The table lists the maximum shift of a host atom and maximum atomic spin moment of 10 oxygen interstitials, which I calculated with PBE in VASP.

```json
[
  {"crystal": "Ni", "crystal structure": "fcc", "defect": "O interstitial, cell of 28 atoms", "max. shift of a host atom (Å)": 0.1, "max. spin moment of an atom (μB)": 0.7},
  {"crystal": "LaAgO2", "crystal structure": "R-3m", "defect": "O interstitial, cell of 29 atoms", "max. shift of a host atom (Å)": 0.2, "max. spin moment of an atom (μB)": 0.6},
  {"crystal": "Fe3N", "crystal structure": "P6_322", "defect": "O interstitial, cell of 25 atoms", "max. shift of a host atom (Å)": 0.2, "max. spin moment of an atom (μB)": 2.3},
  {"crystal": "Ni2Pd", "crystal structure": "CdI2 type", "defect": "O interstitial, cell of 28 atoms", "max. shift of a host atom (Å)": 0.3, "max. spin moment of an atom (μB)": 0.8},
  {"crystal": "SrTiO3", "crystal structure": "cubic perovskite", "defect": "O interstitial, cell of 41 atoms", "max. shift of a host atom (Å)": 0.3, "max. spin moment of an atom (μB)": 1.0},
  {"crystal": "Mg2As2O7", "crystal structure": "C2/m", "defect": "O interstitial, cell of 34 atoms", "max. shift of a host atom (Å)": 0.5, "max. spin moment of an atom (μB)": 1.0},
  {"crystal": "ZnCr2O4", "crystal structure": "I4_1/amd", "defect": "O interstitial, cell of 29 atoms", "max. shift of a host atom (Å)": 0.7, "max. spin moment of an atom (μB)": 2.8},
  {"crystal": "LiTiFeO4", "crystal structure": "Imm2", "defect": "O interstitial, cell of 29 atoms", "max. shift of a host atom (Å)": 0.7, "max. spin moment of an atom (μB)": 3.7},
  {"crystal": "MnSnO3", "crystal structure": "R-3", "defect": "O interstitial, cell of 41 atoms", "max. shift of a host atom (Å)": 0.8, "max. spin moment of an atom (μB)": 4.4},
  {"crystal": "BiFeO3", "crystal structure": "R3c", "defect": "O interstitial, cell of 31 atoms", "max. shift of a host atom (Å)": 0.9, "max. spin moment of an atom (μB)": 3.7}
]
```

The largest maximum shift of a host atom I found is that of the O interstitial in BiFeO3 (0.9 Å). The smallest maximum shift of a host atom is that of the O interstitial in Ni (0.1 Å). As a tendency, I see a larger maximum shift of a host atom in the crystals whose maximum atomic spin moment is larger. This does not hold for the O interstitial in Fe3N and the O interstitial in Ni2Pd. With 2.3 μB against 0.8 μB, the O interstitial in Fe3N has the larger maximum atomic spin moment, yet its maximum shift of a host atom is smaller: 0.2 Å against 0.3 Å.